For 10 point defects in crystals that contain niobium, the change in volume per atom and substitution energy were calculated with MACE-MPA-0 in MACE and are given in the table.

\begin{tabular}{lrrrr}
\hline
crystal & crystal structure & defect & change in volume (\%) & substitution energy (eV) \\
\hline
Ba2NbRuO6 & Fm-3m & La-doped, cell of 40 atoms & -0.60 & -1.000 \\
NbMoN2 & P-6m2 & V-doped, cell of 36 atoms & -0.55 & -0.830 \\
Nb4PC2S & P-6m2 & N-doped, +2.4\% biaxial strain in the (0001) plane, cell of 32 atoms & -0.42 & -0.694 \\
Nb3Pb & Pm-3n & Sb-doped, cell of 32 atoms & -0.33 & -1.692 \\
NbCrP & Pnma & Mn-doped, cell of 24 atoms & -0.09 & -0.435 \\
TaNbAl6 & C2/m & Ge-doped, cell of 24 atoms & -0.07 & 0.503 \\
NbCu3Se4 & P-42m & Ta-doped, −3\% biaxial strain in the (001) plane, cell of 32 atoms & -0.03 & 0.016 \\
TaNb3Al12 & Pmmm & Zr-doped, cell of 32 atoms & 1.20 & -0.086 \\
TaNbCN & P3m1 & Se-doped, cell of 36 atoms & 2.99 & 2.869 \\
HfNbO4 & P-4m2 & Sb-doped, cell of 24 atoms & 4.05 & 1.579 \\
\hline
\end{tabular}

A tendency is seen for the change in volume per atom to be larger in crystals whose substitution energy is higher. An exception is V-doped NbMoN2: its substitution energy is higher than that of Sb-doped Nb3Pb (-0.830 eV against -1.692 eV), yet its change in volume per atom is smaller (-0.55 % against -0.33 %). The change in volume per atom ranges from -0.60 % for La-doped Ba2NbRuO6 to 4.05 % for Sb-doped HfNbO4. Only neutral defects are considered, and the pure elements serve as the source and sink of the exchanged atoms.